Calculations with PBE+U in VASP 6.6.1 give the maximum atomic spin moment and band gap on the k-point mesh of the 11 crystals that contain lutetium listed here. Gaps under 0.1 eV are given as zero.

| crystal | structure | max. spin moment of an atom (μB) | gap on the k-point mesh (eV) |
|---|---|---|---|
| Lu3VAl5O14 | P321 | 1.0 | 1.6 |
| NaLuNi6O8 | P1 | 1.7 | 0.0 |
| LuCoSi2O7 | Cmme | 1.9 | 0.5 |
| CaLuCrO4 | Cmcm | 2.8 | 2.9 |
| Lu4Mn3O12 | I4/mmm | 3.0 | 0.0 |
| Lu2FeO4 | Cmce | 3.7 | 1.8 |
| Lu2Mn2BiO7 | Cmc2_1 | 4.3 | 0.0 |
| NaLuMn6O8 | R3 | 4.5 | 0.7 |
| Eu4LuMo2B7 | Cmmm | 6.7 | 0.0 |
| Eu2LuTaO6 | Fm-3m | 6.7 | 2.2 |
| Li4EuLu3Sn4 | P6_3mc | 6.7 | 0.0 |

The maximum atomic spin moment does not follow the band gap on the k-point mesh in any clear way for these crystals. Some of the crystals considered here exist only on paper, and calculations like these do not show whether all of them can be made.